### Computed minimum direct gap, effective electron mass, density and mean nearest-neighbour distance of crystals of space group I-4 that contain sulfur

We calculated the minimum direct gap, effective electron mass, density and mean nearest-neighbour distance of 9 crystals of space group I-4 that contain sulfur with r2SCAN in VASP, and the table collects the results.

```
crystal    minimum direct gap (eV)  electron mass (mₑ)  density (g/cm³)  mean nearest-neighbour distance (Å)
ScPS4                        1.978               1.381              2.3                               2.1211
LiSiBS4                      3.461               0.474              2.3                               2.0336
Li2ZnSnS4                    2.733               0.413              3.2                               2.3696
ScTlAg2S4                    1.234               0.374              4.9                               2.4949
Al2CdS4                      3.460               0.286              3.1                               2.2973
ZnAlGaS4                     3.521               0.283              3.3                               2.2759
In2HgS4                      1.553               0.187              5.1                               2.4934
Ga2CuAuS4                    0.809               0.129              5.5                               2.3189
MgHg4S5                      0.565               0.078              6.5                               2.5069
```

The minimum direct gap and the mean nearest-neighbour distance tend to move in opposite directions: a larger minimum direct gap usually means a smaller mean nearest-neighbour distance. The tendency does not hold for Al2CdS4 and ScPS4. Although Al2CdS4 has the larger minimum direct gap, 3.460 eV compared with 1.978 eV, its mean nearest-neighbour distance of 2.2973 Å is larger than the 2.1211 Å of ScPS4. The minimum direct gap ranges from 0.565 eV for MgHg4S5 to 3.521 eV for ZnAlGaS4.